Take 10 crystals that contain gold. Their density and volume per atom, as listed below, were obtained from r2SCAN calculations in VASP. The mean atomic mass is given by the composition. The calculations do not produce it.

```
crystal      structure  density (g/cm³)  mean atomic mass (u)  volume per atom (Å³)
CoNi2AuSi4          Pm            7.787                    61                  12.9
LaScAu2O4         C2/m            8.045                    80                  16.6
NaLiAu2Ge2        Imm2            8.313                    95                  18.9
LiAuSn2          P-3m1            8.095                   110                  22.6
AuSi         NiAs type           10.430                   113                  17.9
Cu3Au3Sn5Bi       P3m1           10.303                   132                  21.3
AgAuSn2           Pnnm            9.767                   136                  23.0
CuAu2Sn3         P-6m2           10.468                   136                  21.5
In2Au2PdSb         R3m           10.400                   142                  22.7
AgAu2Sn          F-43m           13.474                   155                  19.1
```

AgAuSn2 has the largest volume per atom here, 23.0 Å³. CoNi2AuSi4 has the smallest, 12.9 Å³. Put the volume per atom next to the mean atomic mass. Where the volume per atom is larger, the mean atomic mass is mostly higher as well. Compare LiAuSn2 with AgAu2Sn. The volume per atom is 22.6 Å³ for LiAuSn2 and 19.1 Å³ for AgAu2Sn. The mean atomic mass is 110 u for LiAuSn2 and 155 u for AgAu2Sn. So here the trend breaks, since the mean atomic mass of LiAuSn2 is lower. Now split the table. 5 crystals contain tin. Their mean volume per atom is 21.5 Å³. The others average 17.8 Å³. NaLiAu2Ge2 and AgAu2Sn almost match in volume per atom: 18.9 Å³ against 19.1 Å³. In mean atomic mass they differ clearly: 95 u against 155 u.